## Calculated elastic constant C11 and longitudinal speed of sound for a set of crystals that contain platinum

Listed below are 12 crystals that contain platinum together with their elastic constant C11 and longitudinal speed of sound. These quantities were computed with PET-OMat-S, and the calculations were run in UPET.

```
crystal      structure  C11 (GPa)  longitudinal speed of sound (km/s)
CuAu2Pt3Sn6      P-3m1      106.7                                3.27
Ta2PtW          P4/mmm      338.9                                4.33
AlCoCuPt          P4mm      196.5                                4.67
Al9Ni2Pt        P4/mmm      193.5                                5.50
Cs2PtCl6         Fm-3m       19.3                                2.34
NiCu2Pt         P4/mmm      228.3                                4.59
YCdPt             I4mm      116.5                                3.48
ZnPtP2             R3m      120.9                                3.86
PtAs2             Pa-3      276.4                                4.86
LaPt2Si           R-3m      188.1                                3.77
Fe2PdPt5        I4/mmm      327.2                                4.25
Al6CoPtRu4      P4/mmm      277.4                                6.10
```

As a rule, though with some deviations, the crystals whose elastic constant C11 is higher are also those whose longitudinal speed of sound is higher. Fe2PdPt5 and Al9Ni2Pt do not follow the tendency. The elastic constant C11 is 327.2 GPa for Fe2PdPt5 and 193.5 GPa for Al9Ni2Pt, so higher for Fe2PdPt5, while the longitudinal speed of sound of Fe2PdPt5 (4.25 km/s) is lower than that of Al9Ni2Pt (5.50 km/s). In the comparison of Ta2PtW with PtAs2, the expected relation is again not observed: Ta2PtW shows the higher elastic constant C11 (338.9 GPa versus 276.4 GPa), and yet its longitudinal speed of sound of 4.33 km/s is lower than the value of 4.86 km/s for PtAs2. Among the crystals in the table, Al6CoPtRu4 has the highest longitudinal speed of sound, at 6.10 km/s, and Cs2PtCl6 has the lowest longitudinal speed of sound, at 2.34 km/s.